Computed with PET-OMAD-S (UPET 0.3.1): transverse speed of sound, elastic constant C44, elastic constant C11 and volume per atom for 18 crystals that contain iron.

| crystal | transverse speed of sound (km/s) | C44 (GPa) | C11 (GPa) | volume per atom (Å³) |
|---|---|---|---|---|
| FeSi (CsCl type) | 4.281 | 138.6 | 383.32 | 10.2 |
| FeSi (P2_13) | 4.427 | 136.9 | 367.72 | 10.7 |
| VAlFe2 (Heusler) | 4.297 | 130.3 | 394.25 | 11.2 |
| FeS2 (Pa-3) | 4.938 | 103.9 | 403.81 | 12.6 |
| ZrFe2Si2 (I4/mmm) | 3.602 | 96.3 | 272.57 | 13.4 |
| FeSe2 (Pa-3) | 3.740 | 93.8 | 315.09 | 15.3 |
| NbFeAs (half-Heusler) | 3.130 | 75.3 | 295.15 | 15.0 |
| TiFe (CsCl type) | 3.576 | 73.8 | 341.52 | 12.4 |
| FeTe2 (Pa-3) | 3.005 | 71.4 | 228.04 | 19.9 |
| CaFe2As2 (I4/mmm) | 3.128 | 59.5 | 204.79 | 15.8 |
| Mg2FeH6 (Fm-3m) | 4.651 | 57.3 | 172.01 | 7.1 |
| NbFeSb (half-Heusler) | 2.850 | 55.8 | 289.65 | 17.0 |
| BaFe2P2 (I4/mmm) | 3.004 | 52.2 | 183.42 | 17.3 |
| NbFeBi (half-Heusler) | 2.308 | 40.2 | 289.51 | 18.1 |
| Sr2FeH6 (Fm-3m) | 2.798 | 27.7 | 99.11 | 11.0 |
| VFeSb (half-Heusler) | 2.324 | 27.5 | 270.69 | 15.6 |
| NaFeAs (P4/nmm) | 2.495 | 25.5 | 110.79 | 17.2 |
| Sc2Fe (I4/mcm) | 2.187 | 9.7 | 127.56 | 17.8 |

Crystals with a higher elastic constant C44 mostly have a higher elastic constant C11 too. CaFe2As2 breaks the pattern relative to NbFeBi, with a higher elastic constant C44 (59.5 GPa vs 40.2 GPa) but a lower elastic constant C11 (204.79 GPa vs 289.51 GPa). FeS2 has the highest elastic constant C11 (403.81 GPa), Sr2FeH6 the lowest (99.11 GPa).